Listed are 13 crystals that contain calcium with their density, band gap and volume per atom, as calculated by AM05 in SIESTA. Mean atomic masses were determined from the formulae and are not outputs of the calculations.

\begin{tabular}{lrrrrr}
\hline
crystal & structure & density (g/cm³) & mean atomic mass (u) & band gap (eV) & volume per atom (Å³) \\
\hline
CaTi2PbO6 & P4mm & 6.1 & 44 & 2.0 & 12.0 \\
CaCdF4 & P4/mmm & 4.8 & 38 & 4.3 & 13.2 \\
CaTe & NiAs type & 4.3 & 84 & 1.7 & 32.1 \\
Cs5Ca2As3 & I4/mmm & 4.2 & 97 & 0.3 & 38.6 \\
CaMg2Sb2 & P-3m1 & 3.9 & 66 & 0.8 & 28.2 \\
CaTiO3 & P4mm & 3.9 & 27 & 2.1 & 11.6 \\
Ca3SnO & Pm-3m & 3.8 & 51 & 0.0 & 22.0 \\
Ca3ZnF8 & Cmmm & 3.7 & 28 & 5.4 & 12.8 \\
Ca3BiP & P-6m2 & 3.3 & 72 & 0.3 & 35.9 \\
Ca6SiSnO2 & Fm-3m & 3.3 & 42 & 0.0 & 21.2 \\
Ca3BeF8 & Cmmm & 3.2 & 23 & 5.9 & 12.2 \\
CaCl2 & fluorite & 2.5 & 37 & 5.1 & 25.0 \\
CaCN2 & R-3m & 2.3 & 20 & 3.7 & 14.6 \\
\hline
\end{tabular}

Values of the volume per atom range from 11.6 Å³ for CaTiO3 to 38.6 Å³ for Cs5Ca2As3. A larger volume per atom mostly goes with a higher mean atomic mass. The tendency does not hold for CaCN2 compared with CaTi2PbO6. With volume per atom values of 14.6 Å³ and 12.0 Å³, their mean atomic masses are 20 u and 44 u, so the mean atomic mass of CaCN2 is lower. A further exception is found for CaCl2 and Ca6SiSnO2: CaCl2 has the larger volume per atom (25.0 Å³ against 21.2 Å³), yet its mean atomic mass is lower (37 u against 42 u). A mean volume per atom of 12.7 Å³ is obtained for the 3 crystals that contain fluorine, compared with 24.1 Å³ for the rest.